# Results for crystals of space group Pm that contain tin: lattice parameter b, density and mean nearest-neighbour distance

The table below lists the lattice parameter b, density and mean nearest-neighbour distance of 20 crystals of space group Pm that contain tin, as they were calculated with WC in SIESTA. Whether every one of these crystals could be made was not settled by such calculations. Some were known only on paper.

```
crystal        b (Å)  density (g/cm³)  mean nearest-neighbour distance (Å)
Cu2AgAu3Sn2    4.569           12.678                                 2.76
GeSn2Pb        4.550            6.346                                 2.72
Cu2AgAu2PdSn2  4.542           12.041                                 2.73
Cu2AgAuPd2Sn2  4.529           11.288                                 2.73
Cu2AgPd3Sn2    4.512           10.498                                 2.72
Ni3Pd3Sn2      4.414           10.603                                 2.64
Ni3Ag3Sn2      4.344            9.799                                 2.60
NiCu4AgSn2     4.332            9.381                                 2.59
Si7Sn9         4.290            4.651                                 2.54
SiGeSn2        4.288            4.993                                 2.55
Ni3Cu3Sn2      4.285            9.458                                 2.54
Zr2SnPb3O9     4.137            8.208                                 2.12
Mg2Ge5SnO8     4.037            4.985                                 2.00
Mg2GeSn5O8     4.010            5.759                                 2.10
Mg2Ge3Sn3O8    3.997            5.377                                 2.04
WSnO5          3.765            6.702                                 1.91
Ni3PdSi2Sn2    3.654            7.816                                 2.37
GeSn2C         3.378            6.354                                 2.20
Ge3Sn3N8       3.262            5.651                                 1.92
Hf2SiSnO8      3.120            7.765                                 1.95
```

Of all the crystals listed, Cu2AgAu3Sn2 had the largest lattice parameter b and Hf2SiSnO8 the smallest. Crystals with a larger mean nearest-neighbour distance tended to have a larger lattice parameter b as well. One exception was Ni3PdSi2Sn2: its mean nearest-neighbour distance was larger than that of Mg2Ge5SnO8 (2.37 Å against 2.00 Å), yet its lattice parameter b, 3.654 Å, was smaller than the 4.037 Å of Mg2Ge5SnO8. For the 6 crystals that contain silver, the mean lattice parameter b was 4.471 Å. For the rest of the table it was 3.942 Å.